Comparing maximum atomic spin moment and maximum gap near the Fermi level in point defects in crystals that contain oxygen

The table below collects the maximum atomic spin moment and maximum gap near the Fermi level for 9 point defects in crystals that contain oxygen, computed with LDA in CP2K 2026.2. These calculations start from structures relaxed earlier with another method, namely PBEsol.

```
crystal    crystal structure                                                                     defect  max. spin moment of an atom (μB)  max. gap near the Fermi level (eV)
ZnGa4CdO8              F-43m                                                 Ni-doped, cell of 28 atoms                               0.7                                0.49
La2O3                  P-3m1                                                 Cd-doped, cell of 45 atoms                               0.2                                3.51
YSc3O6                    R3                                                Y vacancy, cell of 39 atoms                               0.6                                3.98
SiGeO4                Pmn2_1                                                                    12.5% N                               0.9                                1.48
ScFeBi2O6                 R3                                                 Al-doped, cell of 40 atoms                               4.1                                1.00
MgV2O6                  C2/m                                           H interstitial, cell of 28 atoms                               0.9                                2.38
AlPO4                    I-4  Al-on-P antisite, −1% biaxial strain in the (001) plane, cell of 30 atoms                               0.5                                5.16
Sc2O3                  P-3m1                                                                    5.56% N                               0.7                                2.74
Al2SiO5                 Cmcm                                               Al vacancy, cell of 47 atoms                               0.6                                5.18
```

Most of the time, the crystal with the larger maximum atomic spin moment is the one with the smaller maximum gap near the Fermi level. Take the Al vacancy in Al2SiO5 and Cd-doped La2O3, though. The maximum atomic spin moment of the Al vacancy in Al2SiO5 is larger, 0.6 μB to 0.2 μB, but its maximum gap near the Fermi level, at 5.18 eV, is larger than the 3.51 eV of Cd-doped La2O3.

If you put SiGeO4 with 12.5% N next to Ni-doped ZnGa4CdO8, you see the tendency fail again. The maximum atomic spin moment of SiGeO4 with 12.5% N is larger (0.9 μB against 0.7 μB), but its maximum gap near the Fermi level (1.48 eV) is larger than that of Ni-doped ZnGa4CdO8 (0.49 eV). Of all the crystals here, Al-doped ScFeBi2O6 gives the largest maximum atomic spin moment, 4.1 μB, and Cd-doped La2O3 the smallest maximum atomic spin moment, 0.2 μB.